Listed below are 14 films that contain silicon together with their work function, density of states near the Fermi level and mean nearest-neighbour distance. Each value is the result of a PBEsol calculation performed in GPAW.

| crystal | crystal structure | film | work function (eV) | DOS within 0.2 eV of the Fermi level (states/eV per atom) | mean nearest-neighbour distance (Å) |
|---|---|---|---|---|---|
| BaSi2(11-20) | P-3m1 | 6.1 Å | 3.3 | 0.5 | 2.75 |
| Hf2GaSi(100) | Pmn2_1 | 3.7 Å | 4.1 | 1.1 | 2.64 |
| SrCaSi4(11-20) | – | 8 Å, Sr at the surface | 3.4 | 0.3 | 2.61 |
| SrCa2Si6(11-20) | – | 12 Å, Sr at the surface | 3.5 | 0.2 | 2.60 |
| SrSi2(110) | I4_1/amd | 7.8 Å | 3.4 | 0.5 | 2.59 |
| TiAlSi(001) | – | 7 Å, Al at the surface | 4.5 | 0.8 | 2.54 |
| HfSi(010) | Pnma | 5.6 Å | 3.9 | 0.4 | 2.53 |
| ScNbSi4(110) | F222 | 4.2 Å | 3.7 | 0.6 | 2.51 |
| TiMoSi2(010) | P2_1/m | 9.9 Å | 4.6 | 0.7 | 2.45 |
| HfCo2Si(110) | P4/mmm | 3.9 Å | 4.3 | 1.3 | 2.45 |
| Pt2SiGe(100) | Pmn2_1 | 7.3 Å | 4.9 | 0.4 | 2.41 |
| TiNiSi2(100) | Pmn2_1 | 5.7 Å | 4.5 | 0.7 | 2.40 |
| CoSi(110) | CsCl type | 11.7 Å | 4.9 | 0.6 | 2.34 |
| MoSi2C3(010) | Imm2 | 4.8 Å | 5.4 | 0.2 | 1.82 |

A larger mean nearest-neighbour distance mostly goes together with a smaller work function in this table. One departure from the trend concerns Hf2GaSi(100) and SrSi2(110). With a mean nearest-neighbour distance of 2.64 Å, Hf2GaSi(100) lies above SrSi2(110) at 2.59 Å, but its work function, 4.1 eV, is larger than that of SrSi2(110), 3.4 eV.